Computed density and volume per atom of crystals of space group Cmmm that contain carbon

Below are the density and volume per atom of 13 crystals of space group Cmmm that contain carbon. These were computed, not measured. We used PBE as run in VASP. No calculation was needed for the mean atomic mass. The formula fixed it. Measured volumes are usually slightly smaller than those from PBE. Densities from PBE are accordingly slightly low.

```
crystal,mean atomic mass (u),density (g/cm³),volume per atom (Å³)
W2MoC4,73.10,9.1,13.3
WC4,46.38,6.9,11.2
Zr3TiC4,46.20,6.2,12.4
Zr2Pb3C3,105.01,6.1,28.7
Zr3C2,59.54,5.0,19.8
BaSi2C2,43.50,3.6,19.8
SiGe2C2,39.47,3.6,18.4
KLaC,63.34,3.4,31.1
AlC,19.50,2.9,11.0
B3C2,11.29,2.3,8.0
C4N,12.41,2.2,9.6
CsBe6C3,22.30,2.2,17.2
BC5,11.81,1.6,12.1
```

The density ranged from 1.6 g/cm³ for BC5 to 9.1 g/cm³ for W2MoC4. A higher mean atomic mass generally went with a higher density. This was a tendency, not a strict rule.

An exception appeared with KLaC. Its mean atomic mass of 63.34 u exceeded the 46.20 u of Zr3TiC4. Its density of 3.4 g/cm³ was nonetheless lower than that of Zr3TiC4, which was 6.2 g/cm³. KLaC was less dense than Zr3TiC4. This held even though its atoms were heavier. They occupied more space: 31.1 Å³ per atom compared with 12.4 Å³. With density equal to mean atomic mass over volume per atom, that was enough. Among the crystals that contain zirconium, 3 in all, the density averaged 5.8 g/cm³. The remaining crystals averaged 3.8 g/cm³.